Here we look at 8 crystals of space group P31m. For each one, the elastic constant C11 and formation energy were computed with PET-OMat-S, using UPET, and the results are collected in the table.

| crystal | C11 (GPa) | formation energy (eV/atom) |
|---|---|---|
| Cd2BiAsSe6 | 48 | -0.1790 |
| Mg3Zn3TeSe3S2 | 78 | -0.9535 |
| In6AsN5 | 167 | 0.0617 |
| ScIn5N6 | 198 | -0.2503 |
| GaIn5N6 | 213 | -0.0454 |
| Ga3InSb2N6 | 217 | 0.1106 |
| Sc5AlN6 | 236 | -1.7383 |
| Nb5Mn5Si6 | 275 | -0.4220 |

Start by finding the ends of the range. Ga3InSb2N6 has the highest formation energy in the table, 0.1106 eV/atom, and Sc5AlN6 has the lowest formation energy, -1.7383 eV/atom. The elastic constant C11 and the formation energy do not follow each other in any clear way across these crystals. A mean formation energy of -0.0309 eV/atom for the 4 crystals that contain indium stands against -0.8232 eV/atom for all the others.